## Computed maximum atomic spin moment and volume per atom for crystals that contain copper

The following table gives the maximum atomic spin moment and volume per atom of 6 crystals that contain copper, as calculated with r2SCAN+D3(BJ) in the unnamed plane-wave code. The mean atomic mass given in the table was not a result of the calculations but followed directly from the chemical formula.

| crystal | mean atomic mass (u) | max. spin moment of an atom (μB) | volume per atom (Å³) |
|---|---|---|---|
| CuH12C4N20F2 (P4nc) | 11.3 | 0.71 | 8.93 |
| CuCl2 (C2/m) | 44.8 | 0.58 | 21.36 |
| GaInCuO4 (R3m) | 44.6 | 0.69 | 11.44 |
| CuH12C4N20Cl2 (P4nc) | 12.2 | 0.69 | 9.94 |
| CuF2 (Pbca) | 33.8 | 0.74 | 10.78 |
| CuH12C4I2N20 (P4nc) | 16.9 | 0.68 | 12.17 |

The maximum atomic spin moment was largest for CuF2, at 0.74 μB, and smallest for CuCl2, at 0.58 μB. The volume per atom and the maximum atomic spin moment tended to move in opposite directions: where the volume per atom was larger, the maximum atomic spin moment was usually smaller. An exception to this tendency was CuF2: its volume per atom was larger than that of CuH12C4N20F2 (10.78 Å³ against 8.93 Å³), yet its maximum atomic spin moment was larger (0.74 μB against 0.71 μB).